The 8 point defects in crystals that contain nickel in this table are compared by change in volume per atom and distance to the site's neighbours. The calculations used EAM and were run in LAMMPS.

| crystal | crystal structure | defect | change in volume (%) | mean distance to neighbours (Å) |
|---|---|---|---|---|
| Ni3Pt4 | Cm | 8.33% Ag | 1.8 | 2.6923 |
| Fe2Ni5 | Immm | 10% Co | 0.1 | 2.5040 |
| Fe5Co4Ni | P4/mmm | 10% Cu | 0.3 | 2.4729 |
| Fe2Co2Ni3Pt | P4mm | Au-doped, cell of 32 atoms | 1.7 | 2.5932 |
| Ni2Cu3 | R-3m | 12.5% Pt | 0.0 | 2.5384 |
| Fe3Ni2 | P4/mmm | 16.7% Co | -0.7 | 2.5075 |
| Fe7Ni | Im-3m | Au-doped, cell of 32 atoms | 0.8 | 2.5241 |
| FeCoNiPd | Pmmm | 12.5% Ag | 1.5 | 2.6721 |

No crystal in the table exceeds the change in volume per atom of Ni3Pt4 with 8.33% Ag, which is 1.8 %, and none falls below that of Fe3Ni2 with 16.7% Co, which is -0.7 %. Sorted by distance to the site's neighbours, the crystals fall roughly into the same order by change in volume per atom. A larger distance to the site's neighbours usually comes with a larger change in volume per atom. The tendency does not hold for Ni2Cu3 with 12.5% Pt and Fe5Co4Ni with 10% Cu. The distance to the site's neighbours of Ni2Cu3 with 12.5% Pt, 2.5384 Å, is larger than that of Fe5Co4Ni with 10% Cu, 2.4729 Å, but its change in volume per atom, 0.0 %, is smaller than the 0.3 % of Fe5Co4Ni with 10% Cu.